## On the formation energy, density and mean nearest-neighbour distance of crystals that contain aluminium

We calculated the formation energy, density and mean nearest-neighbour distance of 11 crystals that contain aluminium with PBEsol, running VASP, and the values are set out in the table below.

| crystal | structure | formation energy (eV/atom) | density (g/cm³) | mean nearest-neighbour distance (Å) |
|---|---|---|---|---|
| SrMg2AlIn | I4mm | -0.22 | 3.5 | 2.92 |
| Al2In | P-3m1 | 0.10 | 4.8 | 2.88 |
| V2Al5 | P4/mbm | -0.19 | 3.6 | 2.66 |
| Al2GaIn3As6 | P-4m2 | -0.28 | 5.0 | 2.51 |
| Al6As5P | Pm | -0.45 | 3.5 | 2.43 |
| Sc9Al2InN12 | C2/m | -1.73 | 4.7 | 2.17 |
| ScAl4InN6 | C2/m | -1.12 | 5.1 | 2.04 |
| AlGa3In4N8 | P3m1 | -0.35 | 6.3 | 2.01 |
| NaZr2AlO6 | Pmm2 | -2.89 | 4.1 | 1.99 |
| Al2GeO4 | spinel | -2.37 | 4.2 | 1.97 |
| AlSi2O6 | C222 | -2.61 | 2.2 | 1.63 |

In most cases, a crystal with a larger mean nearest-neighbour distance than another also had a higher formation energy. An exception was found in Sc9Al2InN12 and AlGa3In4N8. Although the mean nearest-neighbour distance was larger for Sc9Al2InN12 (2.17 Å) than for AlGa3In4N8 (2.01 Å), the formation energy of Sc9Al2InN12 was lower: -1.73 eV/atom against -0.35 eV/atom. Although AlGa3In4N8 and NaZr2AlO6 hardly differed in mean nearest-neighbour distance (2.01 Å against 1.99 Å), they differed clearly in formation energy, which was -0.35 eV/atom for AlGa3In4N8 and -2.89 eV/atom for NaZr2AlO6.